For each of 16 crystals that contain silicon, the following table gives the band gap, density, mean nearest-neighbour distance and maximum zone-centre phonon frequency without LO shift as calculated with r2SCAN in GPAW.

| crystal | band gap (eV) | density (g/cm³) | mean nearest-neighbour distance (Å) | max. phonon at Γ, no LO shift (cm⁻¹) |
|---|---|---|---|---|
| Ni2SiGe (Heusler) | 0.0 | 7.7 | 2.485 | 227.0 |
| CrSi2 (P6_422) | 0.6 | 5.1 | 2.457 | 490.3 |
| V3Si (Pm-3n) | 0.0 | 5.8 | 2.418 | 344.9 |
| CdCu2SiTe4 (I-42m) | 0.7 | 5.8 | 2.593 | 352.2 |
| ZrHfSi2 (P4/mmm) | 0.0 | 7.0 | 2.688 | 352.8 |
| TiSiC2 (P-4m2) | 0.8 | 3.5 | 1.944 | 768.2 |
| SrSi2 (P4_332) | 0.0 | 3.4 | 2.684 | 411.3 |
| ZrCo2Si2 (I4/mmm) | 0.0 | 6.6 | 2.363 | 515.9 |
| RuSi2 (fluorite) | 0.0 | 5.8 | 2.446 | 258.4 |
| K2CdSiS4 (I-42m) | 1.9 | 2.6 | 2.423 | 519.1 |
| CrSi2 (P6_222) | 0.6 | 5.1 | 2.456 | 490.2 |
| SiSn3 (P6_3mc) | 0.0 | 5.1 | 2.659 | 333.1 |
| Si5Ge (Pmma) | 0.8 | 2.9 | 2.364 | 507.4 |
| HfSiSe (P4/nmm) | 0.0 | 8.7 | 2.684 | 339.3 |
| MoSi2 (P6_422) | 0.2 | 6.3 | 2.559 | 417.8 |
| YRh2Si2 (I4/mmm) | 0.0 | 7.1 | 2.537 | 441.0 |

Moving to entries with a higher maximum zone-centre phonon frequency without LO shift, one usually finds that the band gap is larger as well. Compared with CdCu2SiTe4, ZrCo2Si2 has a higher maximum zone-centre phonon frequency without LO shift (515.9 cm⁻¹ vs. 352.2 cm⁻¹) and still a smaller band gap (0.0 eV vs. 0.7 eV), contrary to the trend.